# Table of elastic constant C44, Poisson's ratio and volume per atom for crystals that contain gallium

For 9 crystals that contain gallium, we calculated the elastic constant C44, Poisson's ratio and volume per atom with LDA, using the unnamed plane-wave code, and collect the results in the following table.

| crystal | structure | C44 (GPa) | Poisson's ratio | volume per atom (Å³) |
|---|---|---|---|---|
| GaNiAs | half-Heusler | 42 | 0.37 | 14.7 |
| GaAs | wurtzite | 36 | 0.25 | 22.0 |
| Ga2AsP | P3m1 | 45 | 0.24 | 20.8 |
| ScAlGa2Se6 | R3 | 23 | 0.35 | 21.1 |
| AlGa2InO6 | R3 | 88 | 0.30 | 9.8 |
| AlGa4In3P8 | R3m | 39 | 0.27 | 21.5 |
| Ga4PN3 | P-43m | 114 | 0.27 | 13.0 |
| Sc2GaCo | P4/mmm | 60 | 0.33 | 15.8 |
| ScAl2GaO6 | R3 | 104 | 0.29 | 9.3 |

The elastic constant C44 ranges from 23 GPa for ScAlGa2Se6 to 114 GPa for Ga4PN3. Looking down the table, one sees that the volume per atom mostly runs opposite to the elastic constant C44: crystals with a higher elastic constant C44 usually have a smaller volume per atom.

The trend does not hold for GaAs and ScAlGa2Se6. Although GaAs has the higher elastic constant C44 of the two (36 GPa against 23 GPa), its volume per atom is larger than that of ScAlGa2Se6 (22.0 Å³ against 21.1 Å³). For the 3 crystals that contain arsenic, the mean elastic constant C44 comes to 41 GPa. The other crystals give a mean of 71 GPa.